Crystals of space group Cmcm: calculated product of resistivity and mean free path, transverse speed of sound, longitudinal speed of sound and shear modulus

I ran PBEsol calculations in VASP for 7 crystals of space group Cmcm, and the table gives the resulting product of resistivity and mean free path, transverse speed of sound, longitudinal speed of sound and shear modulus.

| crystal | resistivity × mean free path (×10⁻¹⁶ Ω m²) | transverse speed of sound (km/s) | longitudinal speed of sound (km/s) | shear modulus (GPa) |
|---|---|---|---|---|
| ZrPt | 18.42 | 2.1 | 4.5 | 58.63 |
| SrSi | 34.11 | 3.0 | 5.0 | 33.05 |
| YGe | 17.83 | 3.1 | 5.2 | 59.10 |
| Ni2W | 15.68 | 2.8 | 5.5 | 105.36 |
| Al2Co | 12.77 | 3.5 | 6.8 | 60.56 |
| ZrSi | 22.88 | 4.1 | 7.0 | 97.35 |
| CrB | 6.54 | 6.1 | 10.0 | 235.30 |

The product of resistivity and mean free path ranged from 6.54 ×10⁻¹⁶ Ω m² for CrB up to 34.11 ×10⁻¹⁶ Ω m² for SrSi. Crystals with a larger product of resistivity and mean free path mostly had a lower shear modulus. This did not hold for ZrSi compared with YGe. With a larger product of resistivity and mean free path of 22.88 ×10⁻¹⁶ Ω m² against 17.83 ×10⁻¹⁶ Ω m², ZrSi still had a higher shear modulus, 97.35 GPa against 59.10 GPa.